Crystals of space group R3m that contain iodine compared by formation energy, volume per atom, band gap and density

The table below lists the formation energy, volume per atom, band gap and density of 14 crystals of space group R3m that contain iodine. I calculate all values with PBEsol in VASP.

| crystal | formation energy (eV/atom) | volume per atom (Å³) | band gap (eV) | density (g/cm³) |
|---|---|---|---|---|
| SrZrPI | -1.1534 | 26.291 | 0.0 | 5.317 |
| NiAgPI | 0.0534 | 19.928 | 0.0 | 6.759 |
| Mn3Sn2IN | 0.0485 | 16.064 | 0.0 | 8.021 |
| ZnCdAsI | -0.2314 | 30.280 | 0.0 | 5.205 |
| SrEuAsI | -1.5216 | 32.563 | 0.0 | 5.627 |
| Zn2AsI | -0.2924 | 26.760 | 0.3 | 5.160 |
| K2SeI3Br3 | -0.9425 | 35.347 | 0.9 | 4.059 |
| KSe3I | -0.3208 | 36.475 | 0.9 | 3.669 |
| Rb2SI3Cl3 | -0.9216 | 33.438 | 1.0 | 3.808 |
| Cs3RbLi2In2I12 | -1.2483 | 39.979 | 1.0 | 4.674 |
| Rb2SeI3Cl3 | -1.0203 | 35.041 | 1.3 | 3.880 |
| K2TeI3Br3 | -1.0327 | 38.470 | 1.5 | 3.963 |
| Rb2TeI3Cl3 | -1.1286 | 37.907 | 1.8 | 3.824 |
| Cs2TeI3Cl3 | -1.1861 | 39.044 | 1.9 | 4.161 |

On the whole, the density falls as the band gap rises: where the band gap is larger, the density tends to be lower. Against this tendency, Cs2TeI3Cl3 has a larger band gap than KSe3I (1.9 eV against 0.9 eV) and yet a higher density (4.161 g/cm³ against 3.669 g/cm³). With one element going down a group (Rb2SI3Cl3 3.808 g/cm³, Rb2SeI3Cl3 3.880 g/cm³, Rb2TeI3Cl3 3.824 g/cm³), the density changes direction along the way.